Effective hole mass and minimum direct gap of crystals of four elements

Table of effective hole mass and minimum direct gap, calculated with revTPSS in VASP 6.6.1, covering 17 crystals of four elements. All crystal structures had first been relaxed with PBEsol. The column of mean atomic mass was worked out from the formulae, not calculated.

<table>
<tr><th>crystal</th><th>structure</th><th>hole mass (mₑ)</th><th>mean atomic mass (u)</th><th>minimum direct gap (eV)</th></tr>
<tr><td>Pb5Te2Se2S</td><td>R3m</td><td>0.13</td><td>148</td><td>0.5</td></tr>
<tr><td>HgPb3Te3Se</td><td>R3m</td><td>0.21</td><td>160</td><td>0.7</td></tr>
<tr><td>AlGa3In2N6</td><td>Cm</td><td>0.31</td><td>46</td><td>0.9</td></tr>
<tr><td>Zn2Pb3Se2S3</td><td>R3m</td><td>0.67</td><td>101</td><td>1.1</td></tr>
<tr><td>Sc3GaIn2N6</td><td>P3m1</td><td>0.45</td><td>43</td><td>1.2</td></tr>
<tr><td>SrSnPCl</td><td>R3m</td><td>0.85</td><td>68</td><td>1.4</td></tr>
<tr><td>LaInTeSe</td><td>R3m</td><td>0.23</td><td>115</td><td>1.4</td></tr>
<tr><td>Sc2AlIn3N6</td><td>Amm2</td><td>1.70</td><td>45</td><td>1.6</td></tr>
<tr><td>MgPb2SeS2</td><td>P3m1</td><td>0.69</td><td>97</td><td>1.6</td></tr>
<tr><td>CuPb2BrO2</td><td>R-3m</td><td>1.03</td><td>98</td><td>1.8</td></tr>
<tr><td>HfTi2SiO8</td><td>Pmm2</td><td>1.86</td><td>36</td><td>2.2</td></tr>
<tr><td>CaMgSO</td><td>R3m</td><td>0.59</td><td>28</td><td>2.2</td></tr>
<tr><td>ZrTiPb2O6</td><td>Amm2</td><td>0.54</td><td>65</td><td>2.2</td></tr>
<tr><td>ZrHfPb2O6</td><td>P4mm</td><td>0.55</td><td>78</td><td>2.5</td></tr>
<tr><td>Ba2HfTiO6</td><td>P4/mmm</td><td>1.15</td><td>60</td><td>2.5</td></tr>
<tr><td>Si2GeSnO8</td><td>P3m1</td><td>2.17</td><td>31</td><td>2.9</td></tr>
<tr><td>LaSc3B4O12</td><td>R32</td><td>1.60</td><td>25</td><td>4.7</td></tr>
</table>

There is a general tendency here for a larger minimum direct gap to go with a larger effective hole mass. ZrHfPb2O6 goes against this: its minimum direct gap is larger than that of Sc2AlIn3N6 (2.5 eV against 1.6 eV), yet its effective hole mass of 0.55 mₑ is smaller than the 1.70 mₑ of Sc2AlIn3N6. The same happens with ZrTiPb2O6 against SrSnPCl. ZrTiPb2O6 shows the larger minimum direct gap, 2.2 eV to 1.4 eV, while its effective hole mass of 0.54 mₑ is smaller than the 0.85 mₑ of SrSnPCl. Split by whether they contain tellurium: 3 crystals do, with a mean effective hole mass of 0.19 mₑ, and the rest average 1.01 mₑ. Of all entries, Si2GeSnO8 shows the largest effective hole mass (2.17 mₑ) and Pb5Te2Se2S the smallest (0.13 mₑ).